# Crystals of space group Pm that contain nitrogen: computed mean nearest-neighbour distance and density

Below you find the mean nearest-neighbour distance and density for 10 crystals of space group Pm that contain nitrogen. The numbers are calculated values. We used SevenNet-l3i5 in SevenNet 0.13.0. Mean atomic mass comes straight from the chemical formula, not from the calculations.

```
crystal        mean nearest-neighbour distance (Å)  density (g/cm³)  mean atomic mass (u)
TaNbCN                                      2.2368           10.950                 74.97
Nb2WCN2                                     2.0907            9.748                 68.28
Ta2WCN2                                     2.0902           14.029                 97.63
Sc3In2As3N8                                 1.9891            4.736                 43.83
V2WCN2                                      1.9485            8.953                 54.29
Ge5SnN8                                     1.8668            5.252                 42.42
MgZn2Al2Si3N8                               1.8205            3.931                 25.33
Si3GeSn2N8                                  1.8046            4.646                 36.17
Si3Ge3N8                                    1.7732            4.229                 29.59
HfSi5N8                                     1.7591            4.380                 30.78
```

TaNbCN has the largest mean nearest-neighbour distance in the table, at 2.2368 Å. HfSi5N8 has the smallest mean nearest-neighbour distance, at 1.7591 Å. Compare the mean atomic mass with the mean nearest-neighbour distance. On the whole, a higher mean atomic mass comes with a larger mean nearest-neighbour distance. The tendency does not always hold. For HfSi5N8 the mean atomic mass is 30.78 u, for MgZn2Al2Si3N8 it is 25.33 u. The mean nearest-neighbour distance of HfSi5N8 is 1.7591 Å, which is smaller than the 1.8205 Å of MgZn2Al2Si3N8. Look at V2WCN2 1.9485 Å, Nb2WCN2 2.0907 Å, Ta2WCN2 2.0902 Å. One element goes down the group, but the mean nearest-neighbour distance does not change in one direction.